The table lists 10 crystals that contain phosphorus together with their minimum direct gaps, as calculated with rev-vdW-DF2 in VASP. All geometries come from an earlier relaxation with r2SCAN. Unlike the other columns, the mean atomic mass comes straight from the formula rather than from the calculations.

| crystal | structure | mean atomic mass (u) | minimum direct gap (eV) |
|---|---|---|---|
| Al3In2As2P3 | R3m | 55 | 0.95 |
| BaCd2AsP | P4mm | 94 | 0.44 |
| Al5Sb3P2 | R3m | 56 | 0.34 |
| MgGeP2 | I-42d | 40 | 1.42 |
| AlIn3P4 | Pm | 62 | 1.03 |
| Ga2BP3 | Cmc2_1 | 41 | 1.46 |
| GaInP2 | P3m1 | 62 | 0.55 |
| AlGa3InP5 | R3m | 51 | 1.01 |
| Ga2BP3 | P3m1 | 41 | 0.93 |
| BP | zinc blende | 21 | 3.46 |

Of the crystals in the table, BP has the largest minimum direct gap, at 3.46 eV, and Al5Sb3P2 the smallest, at 0.34 eV. On the whole, the mean atomic mass goes down as the minimum direct gap goes up, although some crystals may not fit the trend. AlIn3P4 and Ga2BP3 (P3m1) go against this. The minimum direct gap of AlIn3P4 is larger (1.03 eV versus 0.93 eV), but its mean atomic mass, 62 u, is higher than the 41 u of Ga2BP3 (P3m1).